# Crystals of space group Cm and their calculated formation energy and band gap

Gathered in the table are 13 crystals of space group Cm, together with their formation energy and band gap as calculated with ABINIT using PBEsol. The column of mean atomic masses derives from the formulas and not from the calculations.

| crystal | formation energy (eV/atom) | mean atomic mass (u) | band gap (eV) |
|---|---|---|---|
| Cd2MoSiO7 | -1.92 | 42 | 2.276 |
| YGaN2 | -1.01 | 47 | 1.387 |
| Al3Ga2InP6 | -0.44 | 43 | 1.368 |
| ScGa2In3N6 | -0.46 | 51 | 0.809 |
| HfSiC2 | -0.05 | 58 | 0.777 |
| AlGaInSb3 | -0.10 | 96 | 0.250 |
| AlIn5N6 | -0.23 | 57 | 0.170 |
| VSi5SnC5 | 0.20 | 31 | 0.000 |
| NbVO4 | -2.55 | 35 | 0.000 |
| TaMoCN | -0.76 | 76 | 0.000 |
| ZrSi5SnC5 | 0.12 | 34 | 0.000 |
| TiSiAs2O | -0.95 | 48 | 0.000 |
| TaNbCN | -0.85 | 75 | 0.000 |

Within this table, the band gap and the formation energy show no clear relation to each other.